**Computed elastic constant C44 and shear modulus for crystals of space group P-6m2 that contain platinum**

Below are 6 crystals of space group P-6m2 that contain platinum with their elastic constant C44 and shear modulus. All values were calculated with EAM using LAMMPS 22 Jul 2025.

| crystal | C44 (GPa) | shear modulus (GPa) |
|---|---|---|
| AgAu2Pt | 24.8 | 33.35 |
| Au2PdPt | 29.2 | 37.31 |
| NiCu6Pt | 42.5 | 56.95 |
| FePt9 | 45.7 | 60.55 |
| PdPt5 | 42.4 | 60.85 |
| Co6NiPt | 66.7 | 65.74 |

- The shear modulus and the elastic constant C44 mostly move together, so a higher shear modulus usually means a higher elastic constant C44.
- PdPt5 and NiCu6Pt go against the trend. With 60.85 GPa against 56.95 GPa, PdPt5 has the higher shear modulus, yet its elastic constant C44 of 42.4 GPa is lower than the 42.5 GPa of NiCu6Pt.
- At 65.74 GPa, the shear modulus of Co6NiPt is the highest shear modulus here. The lowest shear modulus is that of AgAu2Pt, at 33.35 GPa.